Calculations with PBEsol in CP2K give the electron affinity and minimum direct gap of 17 films with (001) faces. The table collects the results.

```
crystal        crystal structure                    film  electron affinity (eV)  minimum direct gap (eV)
RuTe2(001)                  Pa-3                   9.6 Å                     4.5                    0.381
SnO2(001)                   Pa-3                  10.3 Å                     7.0                    0.412
Ge(001)                  diamond        15.6 Å, H-capped                     4.1                    0.515
Sn3Se2O4(001)                  –  8 Å, Se at the surface                     5.3                    0.554
PbTe(001)              rock salt                  16.4 Å                     3.7                    0.631
Si(001)                  diamond        21.7 Å, H-capped                     4.0                    0.789
PbS(001)               rock salt                   9.0 Å                     3.6                    0.926
LiInO2(001)             I4_1/amd                   4.6 Å                     4.7                    1.037
Sr2NF(001)                     –  13 Å, F at the surface                     1.2                    1.174
ScAlN2(001)             I4_1/amd                   8.4 Å                     2.7                    1.201
Sr2TiO4(001)              I4/mmm                  18.8 Å                     2.1                    2.117
NbInO4(001)                 P2/c                   5.1 Å                     4.3                    2.826
Ba2HfO4(001)              I4/mmm                  20.0 Å                     0.6                    3.347
CdPbF4(001)                    –  8 Å, Cd at the surface                     3.8                    3.892
LaNbO4(001)               I4_1/a                  11.7 Å                     3.0                    3.909
HfO2(001)               I4_1/amd                   7.8 Å                     2.2                    3.934
MgF2(001)                 rutile                  10.7 Å                     1.8                    5.956
```

The minimum direct gap and the electron affinity tend to move in opposite directions. Where the minimum direct gap is larger, the electron affinity is mostly smaller. Not every pair follows this. NbInO4(001) has a minimum direct gap of 2.826 eV, and PbS(001) one of 0.926 eV. The electron affinity of NbInO4(001) is larger, however, at 4.3 eV compared with 3.6 eV.